Crystals of four elements: density of states near the Fermi level and net spin moment per atom

In GPAW, with PBEsol, the density of states near the Fermi level and net spin moment per atom were calculated for 8 crystals of four elements, and the table reports the results. All calculations start from structures previously relaxed with PBE.

| crystal | structure | DOS within 0.2 eV of the Fermi level (states/eV per atom) | net moment per atom (μB) |
|---|---|---|---|
| TaFeNiPt | P4mm | 1.0 | 0.9 |
| NaNb2FeO6 | P4/mmm | 0.6 | 0.3 |
| K2RuBr3Cl3 | R3m | 0.6 | 0.2 |
| Cs2MoBr3Cl3 | R3m | 0.7 | 0.2 |
| Ba2RuSnO6 | P4/mmm | 0.4 | 0.2 |
| CaHfRu2O6 | R32 | 0.7 | 0.1 |
| ScRuBi2O6 | R3 | 0.5 | 0.1 |
| TiSiSnC | P3m1 | 0.8 | 0.0 |

Across this set, the density of states near the Fermi level does not follow the net spin moment per atom in any clear way. At 0.9 μB, the net spin moment per atom of TaFeNiPt is the largest in the set. That of TiSiSnC, 0.0 μB, is the smallest.

These results do not show whether each crystal can be made. Some are known only on paper.